For 9 crystals that contain hydrogen I ran PBE calculations in the unnamed code to get the densities. The values are in the table. The mean atomic mass is fixed by the formula, so it is not part of the calculated results.

| crystal | mean atomic mass (u) | density (g/cm³) |
|---|---|---|
| PtH3 (Cu3Au type) | 50 | 12.7 |
| AlH2 (I4_1/amd) | 10 | 1.5 |
| MnH4 (P4/mmm) | 12 | 2.6 |
| MoH3 (Cmmm) | 25 | 5.5 |
| ZrH5 (I4/mmm) | 16 | 3.1 |
| Nb2H3 (R-3c) | 38 | 7.1 |
| BeH2 (fluorite) | 4 | 1.2 |
| HfH5 (P4/mmm) | 31 | 6.3 |
| Zr3H (Im-3m) | 69 | 5.9 |

Where the density is higher, the mean atomic mass is usually higher too. The rule is not strict. One exception is Nb2H3: its density is higher than that of Zr3H (7.1 g/cm³ against 5.9 g/cm³), yet its mean atomic mass is lower (38 u against 69 u). Although the atoms of Zr3H are heavier than those of Nb2H3, it comes out less dense, because each atom occupies 19.5 Å³ while in Nb2H3 it is 8.9 Å³. The density of PtH3, 12.7 g/cm³, is the highest density here, while that of BeH2, 1.2 g/cm³, is the lowest density.